## A table of band gap, energy above the bulk and mean nearest-neighbour distance for single layers

Below you will find 8 single layers, together with their band gap, energy above the bulk and mean nearest-neighbour distance. These numbers were calculated using the unnamed plane-wave code and PBE+D3(BJ).

| crystal | band gap (eV) | energy above the bulk (J/m²) | mean nearest-neighbour distance (Å) |
|---|---|---|---|
| HfBrN | 2.135 | 0.3 | 2.334 |
| IrBr3 | 1.779 | 0.3 | 2.500 |
| In6TeSe2S3 | 1.558 | 0.3 | 2.618 |
| GaInSeS | 1.871 | 0.3 | 2.508 |
| ZnSn2O3 | 2.332 | 0.3 | 2.102 |
| Ga3TlGe4Te4 | 0.424 | 0.4 | 2.547 |
| Bi2Sb4Te9 | 0.816 | 0.4 | 3.025 |
| W3Se2S4 | 1.849 | 0.6 | 2.436 |

- Broadly speaking, where the mean nearest-neighbour distance is larger, the band gap is smaller.
- Compared with Ga3TlGe4Te4, In6TeSe2S3 has the larger mean nearest-neighbour distance (2.618 Å against 2.547 Å), yet its band gap of 1.558 eV is larger than the 0.424 eV of Ga3TlGe4Te4.
- The mean nearest-neighbour distance ranges from 2.102 Å for ZnSn2O3 up to 3.025 Å for Bi2Sb4Te9.